Mean nearest-neighbour distance, density and band gap of crystals of space group Amm2

For 10 crystals of space group Amm2, the mean nearest-neighbour distance, density and band gap were calculated with rVV10. The calculations were done in the unnamed plane-wave code. The table shows the results.

```
crystal    mean nearest-neighbour distance (Å)  density (g/cm³)  band gap (eV)
AlB2PN2                                 1.5820              2.2          1.009
Al2BN3                                  1.5828              2.5          2.446
GaB2PN2                                 1.5884              3.1          1.070
B3SbN4                                  1.5165              3.2          0.000
B2SbN                                   1.7394              3.7          0.000
AlB2Sb3                                 2.2344              4.3          0.319
ScZr2NbF6                               2.2003              4.6          0.000
Ge2SeS                                  2.4783              4.6          0.707
ScNbSn2F6                               2.2328              4.9          0.000
PbSnS2                                  2.6876              6.2          0.687
```

When the density is higher, the mean nearest-neighbour distance is usually larger too. One exception can be seen when B3SbN4 is compared with Al2BN3. B3SbN4 has the higher density, 3.2 g/cm³ against 2.5 g/cm³. But its mean nearest-neighbour distance is smaller, 1.5165 Å against 1.5828 Å. A mean density of 2.9 g/cm³ is found for the 5 crystals that contain nitrogen. The remaining crystals give a mean of 4.9 g/cm³. The table spans values of the density from 2.2 g/cm³ to 6.2 g/cm³. The top value is found for PbSnS2. The bottom value is found for AlB2PN2. The calculations say nothing about whether a crystal can be made. Some of the crystals in this list are only on paper.